Mean nearest-neighbour distance, formation energy and density across crystals that contain silicon

Below are mean nearest-neighbour distance, formation energy and density of 10 crystals that contain silicon. None of the values is measured. They were computed in VASP with r2SCAN. The mean atomic mass is not a calculated result. It follows from the formula.

| crystal | mean nearest-neighbour distance (Å) | mean atomic mass (u) | formation energy (eV/atom) | density (g/cm³) |
|---|---|---|---|---|
| Si5Sn3 (Cmm2) | 2.4788 | 62.07 | 0.1599 | 4.11 |
| Ti2SiGe (C2/m) | 2.6228 | 49.11 | -0.4912 | 5.34 |
| SiGe3 (P3m1) | 2.4233 | 61.49 | 0.0299 | 4.62 |
| ZrTi7Si8 (Pmmm) | 2.6427 | 40.69 | -0.5164 | 4.54 |
| Ti2SiGe (Cmmm) | 2.6047 | 49.11 | -0.5025 | 5.35 |
| SiGe9Sn2 (Cm) | 2.4689 | 76.60 | 0.0606 | 5.21 |
| SiSnPbC (Pm) | 2.3686 | 91.50 | 0.8493 | 6.70 |
| Si11Sn (P3m1) | 2.3784 | 35.64 | 0.0767 | 2.80 |
| Si10GePb (Cm) | 2.3769 | 46.72 | 0.1254 | 3.59 |
| TiSi2 (fluorite) | 2.5665 | 34.68 | 0.1789 | 3.32 |

At the top of the density range is SiSnPbC, with 6.70 g/cm³. At the bottom is Si11Sn, with 2.80 g/cm³. The trend is positive. A higher density usually comes with a higher mean atomic mass.

Ti2SiGe (C2/m) goes against this trend. Its density is higher than that of Si5Sn3, 5.34 g/cm³ against 4.11 g/cm³. Yet its mean atomic mass is lower, 49.11 u against 62.07 u. Si5Sn3 is the less dense crystal. Its mean atomic mass is higher than that of Ti2SiGe (C2/m). The cause is volume. Si5Sn3 has 25.108 Å³ per atom, Ti2SiGe (C2/m) only 15.280 Å³. Density follows from mean atomic mass over volume per atom.